This table holds calculated maximum gap near the Fermi level, change in volume per atom, distance to the site's neighbours and substitution energy for 10 antimony-doped crystals. The method is r2SCAN+rVV10, and the program is VASP 6.6.1.

```
crystal    crystal structure                      defect  max. gap near the Fermi level (eV)  change in volume (%)  mean distance to neighbours (Å)  substitution energy (eV)
GeBi2Te4                R-3m  Sb-doped, cell of 28 atoms                                 0.6                 -1.63                             3.00                     0.859
WTe2                P6_3/mmc  Sb-doped, cell of 24 atoms                                 0.6                 -1.26                             2.73                     1.312
Sc2Ge2Te5              P-3m1  Sb-doped, cell of 36 atoms                                 0.6                 -0.84                             2.86                     0.637
Sc4GeTe7               P-3m1  Sb-doped, cell of 36 atoms                                 0.6                 -0.75                             2.98                     1.328
W2Te2SeS                P3m1  Sb-doped, cell of 24 atoms                                 0.6                 -0.17                             2.77                     1.019
Si3Ge4Sn               P-43m  Sb-doped, cell of 32 atoms                                 0.4                 -0.13                             2.62                     0.699
WMoTeSe3                  Cm  Sb-doped, cell of 24 atoms                                 0.9                  0.84                             2.75                     2.067
GeBi2Se4                 R3m  Sb-doped, cell of 28 atoms                                 0.4                  1.56                             2.72                     0.158
WSeS                   P-6m2  Sb-doped, cell of 24 atoms                                 0.9                  2.16                             2.74                     2.745
CdH2O2                 P-3m1  Sb-doped, cell of 45 atoms                                 1.7                  2.54                             2.29                     2.208
```

Substitution energy ranges from 0.158 eV for Sb-doped GeBi2Se4 to 2.745 eV for Sb-doped WSeS. The substitution energy is mostly higher where the maximum gap near the Fermi level is larger. Compare Sb-doped Sc2Ge2Te5 with Sb-doped Si3Ge4Sn. With 0.6 eV, Sb-doped Sc2Ge2Te5 has the larger maximum gap near the Fermi level (against 0.4 eV), yet its substitution energy of 0.637 eV is lower than the 0.699 eV of Sb-doped Si3Ge4Sn. Each defect is neutral, and its energy refers to exchange of atoms with the pure elements.